The Young's modulus, mean nearest-neighbour distance, elastic constant C11 and Poisson's ratio of crystals of three elements

This table gives the Young's modulus, mean nearest-neighbour distance, elastic constant C11 and Poisson's ratio of 6 crystals of three elements. The figures were calculated, using PET-MAD-S 1.6 within UPET 0.3.1.

```
crystal,structure,Young's modulus (GPa),mean nearest-neighbour distance (Å),C11 (GPa),Poisson's ratio
BaPtPb,P2_13,30.7,2.9016,59.34,0.385
Mg4CdSe5,R3m,46.4,2.5834,75.89,0.338
TlCuTe2,I-42d,48.2,2.6588,59.10,0.323
Sn2SeS,R-3m,68.7,2.9456,86.97,0.281
Ti3WN4,P-3m1,449.8,2.1450,471.57,0.237
Ba2ZnH6,I4/mmm,71.1,2.1530,79.15,0.181
```

The highest elastic constant C11 in the table belongs to Ti3WN4, at 471.57 GPa, and the lowest to TlCuTe2, at 59.10 GPa. As a general trend, a crystal with a higher elastic constant C11 tends to have a higher Young's modulus too. The trend does not hold for BaPtPb and TlCuTe2. Although the elastic constant C11 of BaPtPb is higher (59.34 GPa against 59.10 GPa), its Young's modulus of 30.7 GPa is lower than the 48.2 GPa of TlCuTe2.